For 12 crystals of space group Pa-3, the mean nearest-neighbour distances were computed at the PBE+D3(BJ) level with the unnamed plane-wave code. The values are given in the table. The mean atomic mass in the table was obtained directly from the formula and not from the calculations.

| crystal | mean nearest-neighbour distance (Å) | mean atomic mass (u) |
|---|---|---|
| LaTe2 | 3.20 | 131.4 |
| PtSe2 | 2.54 | 117.7 |
| NbTe2 | 2.80 | 116.0 |
| ZrTe2 | 2.90 | 115.5 |
| HfSe2 | 2.68 | 112.1 |
| RuSe2 | 2.47 | 86.3 |
| IrS2 | 2.35 | 85.4 |
| TaS2 | 2.47 | 81.7 |
| HfS2 | 2.55 | 80.9 |
| FeSe2 | 2.37 | 71.3 |
| ZrS2 | 2.57 | 51.8 |
| VS2 | 2.26 | 38.4 |

In general, a higher mean atomic mass went together with a larger mean nearest-neighbour distance, although not in every case. Against this tendency, the mean atomic mass of IrS2 (85.4 u) exceeded that of ZrS2 (51.8 u), while the mean nearest-neighbour distance of IrS2, at 2.35 Å, was smaller than that of ZrS2, at 2.57 Å. Among these crystals, the mean nearest-neighbour distance was largest for LaTe2, with 3.20 Å, and smallest for VS2, with 2.26 Å.